Ionisation energy, band gap and mean nearest-neighbour distance in films that contain gallium

The table lists the ionisation energy, band gap and mean nearest-neighbour distance of 19 films that contain gallium. All values were calculated with PBEsol in the unnamed plane-wave code.

| crystal | crystal structure | film | ionisation energy (eV) | band gap (eV) | mean nearest-neighbour distance (Å) |
|---|---|---|---|---|---|
| TaGaO4(001) | P2/c | 7.4 Å | 6.81 | 2.89 | 1.896 |
| GaInO3(100) | – | 13 Å, In at the surface | 6.74 | 1.81 | 1.907 |
| AlGa2InO6(100) | – | 13 Å, Al at the surface | 6.61 | 1.97 | 1.880 |
| ZnGa2S4(101) | I-42m | 18.6 Å | 6.27 | 1.86 | 2.258 |
| GaAlN2(100) | P-4m2 | 14.1 Å | 5.72 | 2.08 | 1.887 |
| GaIn3P4(010) | Cm | 4.1 Å | 5.45 | 1.74 | 2.395 |
| GaP(110) | zinc blende | 5.8 Å | 5.40 | 0.30 | 2.337 |
| AlGa2In2P5(010) | Cm | 6.0 Å | 5.39 | 0.45 | 2.380 |
| GaIn3N4(11-20) | R3m | 6.9 Å | 5.37 | 0.72 | 2.020 |
| Ga2InP3(10-10) | P6_3mc | 3.4 Å | 5.33 | 1.86 | 2.324 |
| Ga3Sb2As(110) | Cmc2_1 | 4.1 Å | 5.30 | 1.54 | 2.474 |
| Al2GaIn3N6(010) | Cm | 14.9 Å | 5.20 | 0.74 | 1.937 |
| Al3GaIn2N6(10-10) | – | 9 Å, In at the surface | 5.20 | 1.19 | 1.931 |
| AlGaIn2As4(010) | Cm | 10.4 Å | 5.01 | 0.77 | 2.489 |
| AlGa4InAs6(010) | Cm | 18.2 Å | 5.00 | 0.76 | 2.454 |
| Ga4InAs5(11-20) | R3m | 6.1 Å | 5.00 | 0.22 | 2.461 |
| Ga4Sb2AsP(11-20) | – | 8 Å, P at the surface | 4.82 | 0.78 | 2.449 |
| GaCuO2(11-20) | R-3m | 4.5 Å | 4.79 | 0.65 | 1.839 |
| AlGaBi2(11-20) | P3m1 | 11.2 Å | 4.38 | 0.42 | 2.724 |

Crystals with a higher ionisation energy mostly have a larger band gap as well. GaP(110) and Ga4Sb2AsP(11-20) go against this trend. GaP(110) has the higher ionisation energy of the two, 5.40 eV against 4.82 eV. Yet its band gap is smaller: 0.30 eV against 0.78 eV.

The ionisation energy ranges from 4.38 eV for AlGaBi2(11-20) to 6.81 eV for TaGaO4(001). A mean ionisation energy of 6.24 eV holds for the 4 crystals that contain oxygen. The other crystals have a mean ionisation energy of 5.26 eV. Compare GaIn3P4(010) and GaP(110). Their ionisation energy is almost equal, at 5.45 eV and 5.40 eV. Their band gap differs, at 1.74 eV and 0.30 eV.